The 7 lead-doped crystals that contain phosphorus in the following table are characterised by their substitution energy, distance to the site's neighbours and change in volume per atom, each value being the result of a calculation with SevenNet-l3i5 in SevenNet.

```
crystal    crystal structure                                                                defect  substitution energy (eV)  mean distance to neighbours (Å)  change in volume (%)
GaInP2                Pmn2_1  Pb-doped, −2.25% biaxial strain in the (001) plane, cell of 32 atoms                       1.6                             2.64                   1.6
Al4As3P                 Pmm2                                            Pb-doped, cell of 32 atoms                       1.6                             2.75                   2.5
In4AsP3                   Cm                                            Pb-doped, cell of 32 atoms                       0.8                             2.73                   1.2
Li3PSe4                I-42m                                            Pb-doped, cell of 32 atoms                       1.7                             2.93                   3.9
Al2GaAsP2               P3m1                                            Pb-doped, cell of 24 atoms                       1.9                             2.67                   3.3
AlInP2                   R3m                                            Pb-doped, cell of 28 atoms                       0.9                             2.63                   0.8
InP              zinc blende                                            Pb-doped, cell of 54 atoms                       1.0                             2.69                   0.7
```

Of the crystals listed, Pb-doped Li3PSe4 has the largest change in volume per atom, 3.9 %, and Pb-doped InP the smallest, at 0.7 %. Comparing the substitution energy with the change in volume per atom, one finds that the two mostly rise together, a higher substitution energy going with a larger change in volume per atom in most of the table. A departure from this tendency is seen for Pb-doped InP and Pb-doped In4AsP3. Of the two, Pb-doped InP has the higher substitution energy, 1.0 eV compared with 0.8 eV, whereas its change in volume per atom, 0.7 %, is smaller than the 1.2 % of Pb-doped In4AsP3. Throughout, the defects carry no charge, and their energies are referred to the pure elements as the source and sink of atoms.